## Poisson's ratio, bulk modulus, mean nearest-neighbour distance and minimum direct gap of crystals that contain oxygen, calculated values

Calculations with r2SCAN in VASP supply the Poisson's ratio, bulk modulus, mean nearest-neighbour distance and minimum direct gap of the 6 crystals that contain oxygen shown below.

```
crystal    structure  Poisson's ratio  bulk modulus (GPa)  mean nearest-neighbour distance (Å)  minimum direct gap (eV)
KTaO3            R-3             0.31                84.4                                 2.08                     5.13
La2O3          P-3m1             0.35               122.9                                 2.44                     4.36
SrO        rock salt             0.23                93.5                                 2.58                     3.85
MgHfO3           R3m             0.41               133.5                                 1.99                     3.27
AlGaCu2O4      P-3m1             0.32               181.4                                 1.88                     2.61
Al2CuAgO4      P-6m2             0.33               182.0                                 1.92                     2.31
```

A tendency is apparent: the bulk modulus is mostly lower in those crystals where the minimum direct gap is larger. An exception is found in La2O3 and SrO. The minimum direct gap of La2O3 is larger (4.36 eV against 3.85 eV), but its bulk modulus, at 122.9 GPa, is higher than that of SrO, at 93.5 GPa.